## Crystals that contain tellurium, calculated formation energy and volume per atom

For 11 crystals that contain tellurium, the formation energy and volume per atom below were calculated with r2SCAN+D3(BJ) using VASP.

| crystal | structure | formation energy (eV/atom) | volume per atom (Å³) |
|---|---|---|---|
| Sb2AsTeSe | C2/m | −0.1084 | 28.5 |
| Pt3MoTe2Se6 | Pmm2 | −0.1278 | 22.0 |
| PtMoTe2Se2 | P3m1 | −0.2140 | 23.3 |
| BiSb3Te3Se3 | Cm | −0.2335 | 30.4 |
| Na2Ga2TeSe3 | P3m1 | −0.2482 | 28.1 |
| W2Sn2Te3S5 | P3m1 | −0.3064 | 22.8 |
| W3MoTe4Se4 | Cm | −0.3798 | 23.3 |
| Ga2TeSe2 | R-3m | −0.4144 | 23.5 |
| Bi4TeSe3S2 | Cm | −0.4318 | 29.0 |
| NbWTe2Se2 | P-6m2 | −0.4861 | 23.6 |
| Zr2HfTe2Se2S2 | C2 | −1.4789 | 27.1 |

No clear link between volume per atom and formation energy appears here. BiSb3Te3Se3 has the largest volume per atom in the table (30.4 Å³), Pt3MoTe2Se6 the smallest volume per atom (22.0 Å³). These calculations say nothing about whether every crystal listed can be made. Some of them exist only on paper.